Calculated volume per atom, formation energy and density of crystals that contain aluminium

Using MACE-MPA-0 calculations run in MACE, the volume per atom, formation energy and density were determined for 10 crystals that contain aluminium. The results are shown below.

| crystal | volume per atom (Å³) | formation energy (eV/atom) | density (g/cm³) |
|---|---|---|---|
| Mn2AlB (Pmn2_1) | 10.916 | -0.158 | 5.6 |
| MgAl2N2 (R-3m) | 11.242 | -0.957 | 3.1 |
| ZnAl3In (P-1) | 18.724 | 0.108 | 4.6 |
| Al2SbAs (P3m1) | 26.375 | -0.293 | 3.9 |
| Al5W (P6_322) | 15.107 | -0.154 | 5.8 |
| Al2B3N5 (Cm) | 9.088 | -1.095 | 2.9 |
| CrAlCoSb (P2_1) | 14.825 | 0.030 | 7.3 |
| HfAl2GeO6 (P4/mmm) | 9.982 | -2.499 | 6.7 |
| Al4Ni2CuIr (Pmm2) | 12.729 | -0.616 | 7.8 |
| Al2Co2CuIr (P-4m2) | 15.495 | 0.048 | 7.6 |

On the whole, the volume per atom follows the formation energy, with crystals of higher formation energy mostly showing a larger volume per atom. A counterexample is provided by CrAlCoSb, whose formation energy of 0.030 eV/atom is higher than the -0.293 eV/atom of Al2SbAs, while its volume per atom of 14.825 Å³ is smaller than that of Al2SbAs, which is 26.375 Å³. Likewise, Mn2AlB does not follow the tendency when set beside Al4Ni2CuIr. Its formation energy of -0.158 eV/atom is higher than the -0.616 eV/atom of Al4Ni2CuIr, while its volume per atom, at 10.916 Å³, is smaller than the 12.729 Å³ of Al4Ni2CuIr. At 26.375 Å³, the volume per atom of Al2SbAs is largest among these crystals, and at 9.088 Å³, that of Al2B3N5 is smallest. Whether all of these crystals can be made is not something calculations of this kind can show, and some exist only on paper.